# Calculated maximum atomic spin moment, degree of spin polarisation near the Fermi level and minimum optical phonon frequency for crystals of space group P4/mmm

Listed below are 6 crystals of space group P4/mmm. Their maximum atomic spin moment, degree of spin polarisation near the Fermi level and minimum optical phonon frequency were calculated in the unnamed plane-wave code with PBEsol.

| crystal | max. spin moment of an atom (μB) | degree of spin polarisation (%) | min. optical phonon at Γ (cm⁻¹) |
|---|---|---|---|
| MgCo3O4 | 2.5 | 76 | -110 |
| Fe5Ni4Pt | 2.6 | 44 | 60 |
| Ba2VMnO6 | 2.6 | 20 | -178 |
| Al2CoIr | 0.3 | 20 | 160 |
| Al4CoNi3 | 0.5 | 9 | 144 |
| Gd4BiSbC4 | 6.8 | 6 | -350 |

Of all entries, Al2CoIr has the highest minimum optical phonon frequency and Gd4BiSbC4 the lowest minimum optical phonon frequency, with 160 cm⁻¹ and -350 cm⁻¹. Minimum optical phonon frequency tends to fall as maximum atomic spin moment rises in this table. Fe5Ni4Pt and MgCo3O4 go against this. Fe5Ni4Pt has the larger maximum atomic spin moment (2.6 μB against 2.5 μB) but a higher minimum optical phonon frequency (60 cm⁻¹ against -110 cm⁻¹). Crystals that contain cobalt (3 of them) average 65 cm⁻¹ in minimum optical phonon frequency, against -156 cm⁻¹ for the others. In this table, a negative phonon frequency stands for an imaginary one, which shows that the structure is unstable as given.